## Data on work function, density of states near the Fermi level and mean nearest-neighbour distance for films with (001) faces

Using GPAW with PBE, we calculated the work function, density of states near the Fermi level and mean nearest-neighbour distance of 8 films with (001) faces, and the results are collected in the table.

| crystal | crystal structure | film | work function (eV) | DOS within 0.2 eV of the Fermi level (states/eV per atom) | mean nearest-neighbour distance (Å) |
|---|---|---|---|---|---|
| Fe2Au3(001) | – | 10 Å, Fe at the surface | 4.196 | 1.1 | 2.7443 |
| Ta2W7(001) | – | 14 Å, Ta at the surface | 4.095 | 0.9 | 2.7428 |
| V2WGe6(001) | C222 | 19.9 Å | 4.353 | 0.7 | 2.5636 |
| ScP(001) | – | 11 Å, Sc at the surface | 4.334 | 0.1 | 2.6169 |
| GaAu(001) | – | 13 Å, Ga at the surface | 4.269 | 0.3 | 2.6512 |
| W(001) | bcc | 9.6 Å | 4.161 | 1.0 | 2.6782 |
| Ni2Ge(001) | Pnma | 10.9 Å | 4.506 | 0.5 | 2.3934 |
| TiAl4(001) | – | 10 Å, Al at the surface | 3.786 | 0.6 | 2.7196 |

Crystals with a larger work function mostly have a smaller mean nearest-neighbour distance, though there are exceptions. Consider Fe2Au3(001) and TiAl4(001). Although the work function of Fe2Au3(001) is larger (4.196 eV against 3.786 eV), its mean nearest-neighbour distance is larger: 2.7443 Å against 2.7196 Å. Among all entries, Ni2Ge(001) shows the largest work function (4.506 eV) and TiAl4(001) the smallest (3.786 eV).